# Mean nearest-neighbour distance and formation energy in a set of crystals that contain hafnium

This section reports calculated mean nearest-neighbour distance and formation energy for 17 crystals that contain hafnium. All values come from r2SCAN calculations carried out in the unnamed code.

```
crystal	structure	mean nearest-neighbour distance (Å)	formation energy (eV/atom)
HfTa	P-3m1	3.027	0.268
HfNb	Cm	2.851	0.071
ZrHfSiC	Pmc2_1	2.355	-0.470
Zr3HfSi8	Cm	2.564	-0.638
HfGeSe4	I4_1/a	2.479	-0.697
ZrHfTi2Si3Ge	Pm	2.560	-0.798
HfTiSi2	P2_1/m	2.524	-0.810
ThHf3Pd12	P-3m1	2.804	-0.884
Hf2Ti2NbC5	Imm2	2.231	-0.996
ZrHfRuN3	P3m1	2.202	-1.194
HfTaN2	P6_3/mmc	2.222	-1.466
Hf3CN2	Cmmm	2.272	-1.694
Hf4CN3	I4/mmm	2.258	-1.753
Zr3HfN4	Cmmm	2.268	-1.931
Hf3NbO8	P2/m	2.062	-3.467
Ba2ZrHfO6	Fm-3m	2.264	-3.627
ZrHf3O8	P4/mmm	2.192	-3.713
```

In terms of mean nearest-neighbour distance, HfTa (3.027 Å) and Hf3NbO8 (2.062 Å) mark the two ends of the range. Crystals with a larger mean nearest-neighbour distance tend, on the whole, to have a higher formation energy as well. An exception is ThHf3Pd12 compared with ZrHfSiC: although the mean nearest-neighbour distance of ThHf3Pd12 is larger (2.804 Å against 2.355 Å), its formation energy is lower (-0.884 eV/atom against -0.470 eV/atom). Although the mean nearest-neighbour distance of Zr3HfN4 (2.268 Å) is close to that of Ba2ZrHfO6 (2.264 Å), their formation energies differ markedly: -1.931 eV/atom against -3.627 eV/atom.